The table below covers 9 crystals that contain lanthanum. Its columns give the volume per atom, density and formation energy. None of these values was measured. They come from MACE-MPA-0 calculations in MACE. The mean atomic mass is listed for comparison. It is worked out from the formula alone.

\begin{tabular}{lrrrrr}
\hline
crystal & structure & volume per atom (Å³) & density (g/cm³) & mean atomic mass (u) & formation energy (eV/atom) \\
\hline
Li5LaSi4 & P4/m & 17.136 & 2.77 & 29 & -0.110 \\
LaSi2 & P4\_132 & 22.271 & 4.85 & 65 & -0.468 \\
LaNbSe4 & I4\_1/a & 28.871 & 5.25 & 91 & -1.080 \\
NaSrLaTi4PbO12 & P-42m & 12.128 & 5.75 & 42 & -3.024 \\
LaTiSeO2 & P4/mmm & 16.098 & 6.14 & 60 & -2.406 \\
Ba2LaSbO6 & C2/m & 16.606 & 6.31 & 63 & -2.777 \\
LaCeO3 & P3m1 & 15.897 & 6.83 & 65 & -3.509 \\
La2CuAgAs4 & P-4m2 & 21.930 & 7.09 & 94 & -0.833 \\
La2GaAgAu4 & R-3m & 23.037 & 11.20 & 155 & -0.628 \\
\hline
\end{tabular}

Crystals with a larger volume per atom tend to have a higher formation energy as well. The tendency does not always hold. For LaNbSe4 the volume per atom is 28.871 Å³, for Li5LaSi4 it is 17.136 Å³. The formation energy of LaNbSe4 is −1.080 eV/atom, which is lower than the −0.110 eV/atom of Li5LaSi4.